All values in the table are calculated. They cover the outward shift of the neighbours, maximum shift of a host atom and defect formation energy of 8 indium vacancies in crystals that contain phosphorus and come from PBE runs in GPAW 26.7.0.

\begin{tabular}{lrrrrr}
\hline
crystal & crystal structure & defect & mean outward shift of neighbours (Å) & max. shift of a host atom (Å) & defect formation energy (eV) \\
\hline
Al3InP4 & Amm2 & In vacancy, cell of 31 atoms & 0.2 & 0.785 & 3.1 \\
AlInB2P4 & R3m & In vacancy, cell of 31 atoms & -0.5 & 0.727 & -0.4 \\
In6Sb2As3P & P3m1 & In vacancy (site 5 of 6), cell of 35 atoms & -0.3 & 0.695 & 2.9 \\
In6As5P & P3m1 & In vacancy (site 1 of 6), cell of 35 atoms & -0.3 & 0.403 & 3.2 \\
In2AsP & R3m & In vacancy (next to 1 As and 3 P), cell of 27 atoms & -0.2 & 0.342 & 4.0 \\
AlIn3AsP3 & Pm & In vacancy (site 1 of 3), cell of 31 atoms & -0.2 & 0.288 & 4.1 \\
In4As3P & R3m & In vacancy (site 4 of 4), cell of 31 atoms & -0.2 & 0.247 & 3.3 \\
Al3In3As5P & P3m1 & In vacancy (site 1 of 3), cell of 35 atoms & -0.1 & 0.183 & 3.9 \\
\hline
\end{tabular}

The In vacancy in Al3InP4 has the largest maximum shift of a host atom in the table (0.785 Å), and the In vacancy in Al3In3As5P the smallest maximum shift of a host atom (0.183 Å). In most cases a crystal with a higher defect formation energy has a smaller maximum shift of a host atom. One exception is the In vacancy in In2AsP, whose defect formation energy of 4.0 eV is higher than the 3.3 eV of the In vacancy in In4As3P, whilst its maximum shift of a host atom, 0.342 Å, is larger than 0.247 Å.